# Crystals of space group P4/mmm: net spin moment per atom and degree of spin polarisation near the Fermi level

Calculations with PBE in GPAW 26.7.0 gave the net spin moment per atom and degree of spin polarisation near the Fermi level of 9 crystals of space group P4/mmm. The table below shows the results. All structures were first relaxed with PBEsol. The values were then calculated on these structures. The mean atomic mass was not computed in the calculations. It is derived from the formula.

| crystal | net moment per atom (μB) | degree of spin polarisation (%) | mean atomic mass (u) |
|---|---|---|---|
| MnFe5Co2Ni2 | 1.883 | 45 | 56.9 |
| Mn6ZnInC2 | 0.985 | 43 | 53.4 |
| Mn6ZnGaC2 | 0.939 | 43 | 48.9 |
| CdFeO2 | 1.010 | 98 | 50.1 |
| Al2CoCu | 0.082 | 2 | 44.1 |
| Mn6ZnAlC2 | 0.920 | 40 | 44.6 |
| AlNi6Cu | 0.271 | 41 | 55.3 |
| CrTlTe2 | 1.044 | 25 | 127.9 |
| Zn2CoAu | 0.051 | 18 | 96.7 |

The smallest net spin moment per atom is found for Zn2CoAu, with 0.051 μB. The largest is found for MnFe5Co2Ni2, with 1.883 μB. Most crystals with a larger net spin moment per atom also show a higher degree of spin polarisation near the Fermi level. CrTlTe2 and Mn6ZnGaC2 are an exception. CrTlTe2 has the larger net spin moment per atom (1.044 μB against 0.939 μB). Yet its degree of spin polarisation near the Fermi level is lower, at 25 % against 43 %.